### Work function and density of states near the Fermi level of films with (110) faces

For 11 films with (110) faces, I ran PBE calculations in VASP and collected the work function and density of states near the Fermi level in the table below. Before these calculations, the structures had been relaxed with LDA.

| crystal | crystal structure | film | work function (eV) | DOS within 0.2 eV of the Fermi level (states/eV per atom) |
|---|---|---|---|---|
| NbAlRu2(110) | P4/mmm | 8.7 Å | 4.545 | 0.515 |
| Au(110) | fcc | 11.4 Å | 4.968 | 0.350 |
| HfN(110) | rock salt | 9.5 Å | 3.394 | 0.435 |
| AlCo(110) | CsCl type | 3.9 Å | 4.705 | 1.444 |
| LiInO(110) | P4/mmm | 8.3 Å | 3.954 | 0.151 |
| Mg3Ni2O5(110) | – | 8 Å, Ni at the surface | 5.030 | 0.372 |
| CoNiSiGe(110) | P4mm | 8.9 Å | 4.758 | 0.592 |
| HfC(110) | rock salt | 6.5 Å | 3.266 | 0.254 |
| Ti2Ag(110) | I4/mmm | 12.1 Å | 3.856 | 1.331 |
| Mg3Cu2O5(110) | – | 8 Å, Cu at the surface | 5.459 | 0.483 |
| WMoSi4(110) | P4/mmm | 9.0 Å | 4.273 | 0.436 |

There is no clear trend between the work function and the density of states near the Fermi level here.